optB88-vdW calculations performed in SIESTA provide the density of states near the Fermi level and work function of the 16 films that contain copper collected here. The calculations were performed on structures relaxed beforehand with PBEsol.

```
crystal        crystal structure                     film  DOS within 0.2 eV of the Fermi level (states/eV per atom)  work function (eV)
NiCu2Pt(010)                C2/m                    6.6 Å                                                      0.944                 4.7
InCu6Sn(001)                   –  10 Å, In at the surface                                                      0.319                 4.4
Cu3Sn(001)                     –  10 Å, Sn at the surface                                                      0.365                 4.4
CoNi2Cu2(110)             I4/mmm                    7.0 Å                                                      0.945                 4.7
Al3Cu2Ir(010)               Cmmm                   12.5 Å                                                      0.299                 4.8
CuAg2Sn(100)              Pmn2_1                    9.2 Å                                                      0.245                 4.6
CoNiCu(0001)                   –  12 Å, Cu at the surface                                                      1.044                 5.2
Al2InCu2(010)                  –   9 Å, In at the surface                                                      0.371                 4.0
ZrCuSiAs(100)             P4/nmm                    9.1 Å                                                      0.403                 4.5
Al2Cu2Sn(010)                  –   9 Å, Sn at the surface                                                      0.355                 4.2
Hf4CuAu(110)                   –   9 Å, Cu at the surface                                                      1.249                 3.3
TiCu6Sn(001)                   –  10 Å, Ti at the surface                                                      0.721                 3.7
NiCu(11-20)              WC type                    6.2 Å                                                      1.025                 4.4
MgAl2Cu2(010)                  –   9 Å, Mg at the surface                                                      0.396                 3.3
NiCu5(010)                  Cmmm                   10.6 Å                                                      0.397                 4.7
Al3Cu2(010)                    –   9 Å, Al at the surface                                                      0.369                 4.1
```

The 5 crystals that contain nickel have a mean work function of 4.7 eV, compared with 4.1 eV for the others. Within this set, the work function gives no useful indication of the density of states near the Fermi level.